Density, mean nearest-neighbour distance, minimum optical phonon frequency and maximum zone-centre phonon frequency without LO shift of crystals that contain tungsten

Calculated values of density, mean nearest-neighbour distance, minimum optical phonon frequency and maximum zone-centre phonon frequency without LO shift for 7 crystals that contain tungsten are collected in the table. The calculations used AM05 in VASP.

```
crystal  structure  density (g/cm³)  mean nearest-neighbour distance (Å)  min. optical phonon at Γ (cm⁻¹)  max. phonon at Γ, no LO shift (cm⁻¹)
TiTaW2        P4mm             15.5                                2.722                            111.6                                   284
TiAlWMo      F-43m              9.7                                2.705                            133.6                                   342
TiAlRuW      F-43m             10.1                                2.675                             58.7                                   336
WSi2        I4/mmm             10.0                                2.593                            268.5                                   457
W2MoSi6       C222              8.9                                2.550                            157.4                                   430
AlCu2W      P4/mmm             10.9                                2.546                            133.8                                   310
WO3      ReO3 type              7.0                                1.904                           -279.5                                   574
```

Of the crystals in the table, TiTaW2 has the highest density, 15.5 g/cm³, and WO3 the lowest density, 7.0 g/cm³. As a rule, a higher density goes with a lower maximum zone-centre phonon frequency without LO shift in this table. Compare WSi2 with TiAlWMo: WSi2 has the higher density, 10.0 g/cm³ against 9.7 g/cm³, and still its maximum zone-centre phonon frequency without LO shift (457 cm⁻¹) is higher than that of TiAlWMo (342 cm⁻¹). Negative values in the table of phonon frequencies are to be read as imaginary frequencies, and they show that the structure is not stable in this form.